10 crystals that contain palladium with their volume per atom and density, calculated with PET-OMat-S in UPET. Mean atomic mass: from the formula, not from the calculations.

```
crystal,structure,volume per atom (Å³),density (g/cm³),mean atomic mass (u)
PdPtSi,P4/nmm,15.730,11.598,109.86
Co4PdPt,R-3m,13.676,10.872,89.54
In3Pd5,Pbam,17.236,10.556,109.57
V6PdPt,P4/mmm,13.948,9.036,75.89
LiPd2Sb,Heusler,16.177,8.765,85.39
PdSn4,Ccce,24.902,7.752,116.25
La2PdO4,I4/mmm,15.106,7.039,64.03
NiPdRh4S8,F-43m,16.981,5.820,59.52
NiPdSi4,P4/mmm,14.799,5.189,46.24
Na4PdPt,R-3m,27.021,4.030,65.58
```

Mostly, a crystal with a higher mean atomic mass also has a higher density. For PdSn4 the mean atomic mass is higher than for Co4PdPt (116.25 u, 89.54 u), but the density is lower (7.752 g/cm³, 10.872 g/cm³).

The volume per atom explains the lower density of PdSn4 relative to Co4PdPt: 24.902 Å³ versus 13.676 Å³, enough to outweigh its heavier atoms. PdPtSi has the highest density (11.598 g/cm³), and Na4PdPt has the lowest density (4.030 g/cm³).